Volumes per atom of crystals that contain magnesium

We used VASP 6.6.1 with LDA to calculate the volumes per atom of 8 crystals that contain magnesium. The table shows what came out. We did not need any calculation for the mean atomic mass, because it comes straight from the formula.

| crystal | structure | mean atomic mass (u) | volume per atom (Å³) |
|---|---|---|---|
| Mg3Hf | Cu3Au type | 63 | 20.4 |
| MgS | CsCl type | 28 | 16.6 |
| Mg3SnO | Pm-3m | 42 | 15.7 |
| MgO2 | Pa-3 | 19 | 9.0 |
| CsMg3 | Pmm2 | 51 | 33.6 |
| BaMgAsF | P4/nmm | 64 | 21.9 |
| LiMg | CsCl type | 16 | 18.7 |
| Mg2Sb3 | P-3m1 | 83 | 26.5 |

Crystals with a larger volume per atom mostly also have a higher mean atomic mass. This does not hold for CsMg3 and BaMgAsF, though: the volume per atom of CsMg3 is larger (33.6 Å³ compared with 21.9 Å³), yet its mean atomic mass is lower than that of BaMgAsF (51 u compared with 64 u). LiMg compared with Mg3SnO does not follow the tendency either. With 18.7 Å³ against 15.7 Å³, LiMg has the larger volume per atom, yet LiMg has a mean atomic mass of 16 u, which is lower than the 42 u we got for Mg3SnO. Of all the crystals in the table, CsMg3 has the largest volume per atom (33.6 Å³) and MgO2 the smallest (9.0 Å³). The densities here are likely a little high, since LDA usually gives volumes a little smaller than measured.